The table below lists the volume per atom, longitudinal speed of sound and transverse speed of sound of 8 crystals of four elements, which I calculated with MACE-MPA-0 in MACE 0.3.16.

```
crystal            volume per atom (Å³)  longitudinal speed of sound (km/s)  transverse speed of sound (km/s)
Sc2GaInS6 (P-6m2)                 22.27                                 5.5                               2.4
LiAl4Ag3O8 (C2)                   13.02                                 5.6                               2.7
AlGa3In4P8 (P3m1)                 23.71                                 5.4                               2.9
Ca4SeS3O12 (Pm)                   14.46                                 5.7                               3.0
TaNbCu2O6 (R-3)                   11.47                                 6.3                               3.0
NaTiTa2O6 (Fm-3m)                 12.67                                 6.3                               3.0
MnCo5NiPt (Immm)                  11.87                                 5.5                               3.1
Zr4HfCN4 (R3m)                    12.28                                 7.4                               4.2
```

Of all entries, AlGa3In4P8 comes out with the largest volume per atom (23.71 Å³). The smallest volume per atom is that of TaNbCu2O6, at 11.47 Å³. On the whole, the volume per atom is smaller where the transverse speed of sound is higher. One pair that does not fit is Zr4HfCN4 (transverse speed of sound 4.2 km/s, volume per atom 12.28 Å³) and TaNbCu2O6 (transverse speed of sound 3.0 km/s, volume per atom 11.47 Å³). The transverse speed of sound of Zr4HfCN4 is higher, and still its volume per atom is larger.